### Films that contain germanium, calculated minimum direct gap, electron affinity and ionisation energy

The table below lists minimum direct gap, electron affinity and ionisation energy for 7 films that contain germanium, calculated with SCAN in VASP 6.6.1. The calculations used structures previously relaxed with PBE.

```
crystal,crystal structure,film,minimum direct gap (eV),electron affinity (eV),ionisation energy (eV)
Ge2PbTe3(11-20),–,"13 Å, Pb at the surface",0.497,3.7,4.2
SiGe2C3(010),Cm,6.4 Å,0.731,4.5,4.9
GeTe(11-20),R3m,16.9 Å,0.729,4.2,4.9
Si5Ge(100),Imm2,"7.8 Å, H-capped",1.464,3.5,4.9
MgGeP2(110),I-42d,6.2 Å,0.755,4.8,5.5
GeSnO4(010),Cmmm,10.0 Å,1.171,6.4,7.5
GeO2(001),P4_12_12,5.5 Å,2.294,6.2,8.5
```

In most pairs of crystals, the one with the higher ionisation energy also has the larger minimum direct gap. MgGeP2(110) and Si5Ge(100) run against this tendency. MgGeP2(110) has the higher ionisation energy, 5.5 eV against 4.9 eV, yet its minimum direct gap is smaller: 0.755 eV against 1.464 eV.